The following table gathers calculated formation energy and mean nearest-neighbour distance for 13 crystals that contain tin. The calculations were performed in GPAW at the SCAN level. The mean atomic mass depends only on the formula and is therefore not a calculated quantity.

```
crystal	structure	formation energy (eV/atom)	mean atomic mass (u)	mean nearest-neighbour distance (Å)
SnC	zinc blende	0.7840	65.4	2.182
Si6SnPb	P-42m	0.2044	61.8	2.441
Si3Sn	P-4m2	0.1409	50.7	2.434
Si6GeSn	P-42m	0.0916	45.0	2.402
Fe6SiSn2	P-62m	0.0484	66.7	2.400
Fe6SiGeSn	P-6	-0.0610	61.6	2.392
LiMgSn	half-Heusler	-0.1239	50.0	2.761
MgCuSn	half-Heusler	-0.2647	68.9	2.661
Nb6IrSn	Pm-3	-0.3708	108.5	2.613
LaSn3	Cu3Au type	-0.6254	123.8	3.383
LaSnPb2	P4/mmm	-0.6319	168.0	3.445
MgSn2SeS2	I4/mmm	-0.7378	67.5	2.667
HfNiSn	half-Heusler	-0.7699	118.6	2.613
```

On the whole, crystals with a higher formation energy have a smaller mean nearest-neighbour distance, though the tendency is not without exceptions. Compare Si6SnPb with Fe6SiGeSn. With 0.2044 eV/atom against −0.0610 eV/atom, Si6SnPb has a higher formation energy, yet its mean nearest-neighbour distance of 2.441 Å is larger than the 2.392 Å of Fe6SiGeSn. Of the crystals in the table, SnC has the highest formation energy, at 0.7840 eV/atom, and HfNiSn the lowest, at −0.7699 eV/atom.